### The band gaps of crystals of space group Cmcm that contain oxygen

The following table lists 17 crystals of space group Cmcm that contain oxygen together with their band gaps, values that were obtained from PBE calculations carried out in VASP. Structural relaxation had been performed earlier with PBEsol, and the resulting crystal structures were used as they were. The mean atomic mass requires no calculation, since it is fixed by the chemical formula alone.

| crystal | mean atomic mass (u) | band gap (eV) |
|---|---|---|
| SrHfO3 | 63 | 4.0 |
| Tl2PbO3 | 111 | 0.0 |
| PbZrO3 | 69 | 2.1 |
| MgTi2O5 | 25 | 2.8 |
| TiFeO3 | 30 | 0.0 |
| Rb2PbO3 | 71 | 1.4 |
| Cs2PbO3 | 87 | 1.6 |
| MgSn2O5 | 43 | 2.0 |
| TaVO5 | 45 | 1.0 |
| TaNbO5 | 51 | 1.4 |
| SrRuO3 | 47 | 0.0 |
| TaSbO5 | 55 | 1.3 |
| Hf3N2O3 | 76 | 3.3 |
| Nb2O5 | 38 | 2.7 |
| Sb2O5 | 46 | 0.5 |
| CaRuO3 | 38 | 0.0 |
| Al4O5 | 21 | 1.2 |

No clear relation between the band gap and the mean atomic mass emerges from these results.